Crystals of space group Pmm2 that contain oxygen: calculated minimum direct gaps

For 10 crystals of space group Pmm2 that contain oxygen, the table shows the minimum direct gaps. These were obtained from PBE calculations in GPAW. All structures had first been relaxed with PBEsol. Unlike the other columns, the mean atomic mass comes from the formula alone.

```
crystal    minimum direct gap (eV)  mean atomic mass (u)
BaCaTi2O6                     2.35                    37
Zr3TiO8                       2.80                    37
ZrTiGe2O6                     2.00                    38
ZrTiSn2O6                     1.53                    47
NaScHf2O6                     3.48                    52
SrCaHf2O6                     3.97                    58
ZrTiPb2O6                     2.32                    65
Hf3SnO8                       2.92                    65
HfSnPb2O6                     2.80                    81
HfPbBi2O6                     1.09                    90
```

For these crystals, the mean atomic mass and the minimum direct gap appear unrelated. Of all crystals in the table, SrCaHf2O6 has the largest minimum direct gap, at 3.97 eV. The smallest minimum direct gap belongs to HfPbBi2O6, at 1.09 eV.